The following table collects calculated values of the elastic constant C12 and transverse speed of sound for 9 crystals of space group R3m. Each value was obtained with PBEsol+D3, as implemented in SIESTA 5.4.2.

```
crystal    C12 (GPa)  transverse speed of sound (km/s)
MgGaInO4       133.7                              3.23
AlTlAsP         45.1                              2.33
CdZnS2          57.8                              2.24
MgCdS2          52.4                              2.15
MgCdSe2         45.2                              1.73
ZnCdSe2         49.9                              1.72
ZnCdTe2         39.5                              1.70
MgCdTe2         34.1                              1.55
MgGaInSe4       40.6                              1.47
```

The elastic constant C12 ranges from 34.1 GPa for MgCdTe2 to 133.7 GPa for MgGaInO4. The table shows a tendency for the elastic constant C12 to grow as the transverse speed of sound grows.

The tendency does not hold for AlTlAsP and MgCdS2: AlTlAsP has the higher transverse speed of sound, 2.33 km/s against 2.15 km/s, but a lower elastic constant C12, 45.1 GPa against 52.4 GPa. Among the 6 entries that contain cadmium, the mean elastic constant C12 is 46.5 GPa. Among the other entries, it is 73.1 GPa.

Such calculations do not establish that the crystals can be made. Some of them have been described only on paper.